Electron–phonon coupling constant and shear modulus for a set of crystals of space group Im-3m

Below are 10 crystals of space group Im-3m with their electron–phonon coupling constant and shear modulus, all computed with PBEsol using the unnamed plane-wave code.

```
crystal  electron–phonon coupling λ  shear modulus (GPa)
V7Rh                            0.7                46.64
Ti3Mo5                          1.0                27.68
V3W5                            0.2               107.97
Ti3W5                           0.8                64.39
Ta3W5                           0.2               109.98
V7Cu                            0.8                55.74
V7Pt                            0.3                72.32
V3Mo5                           0.3                95.62
Nb3W5                           0.2               112.96
Ta3Mo5                          0.2               101.00
```

The shear modulus is highest for Nb3W5 (112.96 GPa) and lowest for Ti3Mo5 (27.68 GPa). A higher shear modulus generally goes with a smaller electron–phonon coupling constant here, though not in every case. The tendency fails for Ti3W5 compared with V7Rh. Its shear modulus is higher (64.39 GPa against 46.64 GPa), but its electron–phonon coupling constant is larger (0.8 against 0.7). Averaged over the 4 crystals that contain tungsten, the shear modulus is 98.83 GPa, against 66.50 GPa for the rest.